**Table of mean nearest-neighbour distance and surface energy for films that contain zinc**

This section reports calculated values of the mean nearest-neighbour distance and surface energy for 11 films that contain zinc. All calculations were carried out in UPET at the PET-OMAD-S level.

| crystal | crystal structure | film | mean nearest-neighbour distance (Å) | surface energy (J/m²) |
|---|---|---|---|---|
| Mg3ZnO4(11-20) | R-3m | 7.6 Å | 2.0386 | 2.118 |
| Zn2TeSe(11-20) | P3m1 | 4.1 Å | 2.4220 | 0.251 |
| ZnSiSb2(11-20) | R3m | 10.7 Å | 2.5522 | 0.497 |
| CaZn2P2(11-20) | P-3m1 | 4.0 Å | 2.4272 | 0.818 |
| CdZnS2(11-20) | R3m | 3.9 Å | 2.2983 | 0.347 |
| ZnCuSe2(11-20) | R3m | 7.8 Å | 2.3299 | 0.436 |
| Zn3Hg2SeS4(11-20) | R3m | 4.0 Å | 2.2983 | 0.253 |
| LiZnP(110) | half-Heusler | 10.2 Å | 2.4112 | 0.711 |
| ZnCd2Se3(100) | I-4m2 | 6.4 Å | 2.5060 | 0.379 |
| Zn2HgSeS2(100) | Imm2 | 3.9 Å | 2.3099 | 0.296 |
| Ca2ZnSn(010) | Amm2 | 4.4 Å | 2.8556 | 0.645 |

- The surface energy ranges from 0.251 J/m² for Zn2TeSe(11-20) to 2.118 J/m² for Mg3ZnO4(11-20).
- Comparing the columns for surface energy and mean nearest-neighbour distance reveals no consistent trend.
- A comparison of group means shows that the 5 crystals that contain selenium average 0.323 J/m² in surface energy, and the others 0.856 J/m².